Films that contain oxygen: computed electron affinity, band gap and ionisation energy

Here are the calculated electron affinity, band gap and ionisation energy for 10 films that contain oxygen, obtained with LDA in CP2K. Structure relaxation was done earlier, with PBE.

```
crystal          crystal structure    film  electron affinity (eV)  band gap (eV)  ionisation energy (eV)
AlIn2Cu3O6(010)               C2/m  14.4 Å                    4.38           0.22                    4.60
Cu3AgO2(0001)                 R-3m   6.2 Å                    5.02           0.96                    5.98
ZnO(10-10)                wurtzite   8.5 Å                    5.22           1.02                    6.24
GeSnO4(100)                P-42_1m   7.0 Å                    6.88           1.42                    8.29
Y2SeO2(11-20)                P-3m1   7.7 Å                    2.70           1.93                    4.63
Cs2HgO2(110)                I4/mmm   6.4 Å                    1.70           1.97                    3.67
TiO2(001)                   P2_1/c   7.5 Å                    5.25           2.70                    7.95
Y2O3(0001)                    R-3c   7.6 Å                    1.61           2.76                    4.37
LaAl2BiO6(100)               I-42m   5.4 Å                    2.21           3.13                    5.34
Al2O3(0001)                   R-3c   6.6 Å                    2.34           4.92                    7.26
```

On the whole, the electron affinity is larger where the ionisation energy is higher. LaAl2BiO6(100) and AlIn2Cu3O6(010) go against this. The ionisation energy of LaAl2BiO6(100) is higher (5.34 eV against 4.60 eV), but its electron affinity is smaller (2.21 eV against 4.38 eV). The electron affinity is largest for GeSnO4(100) (6.88 eV) and smallest for Y2O3(0001) (1.61 eV).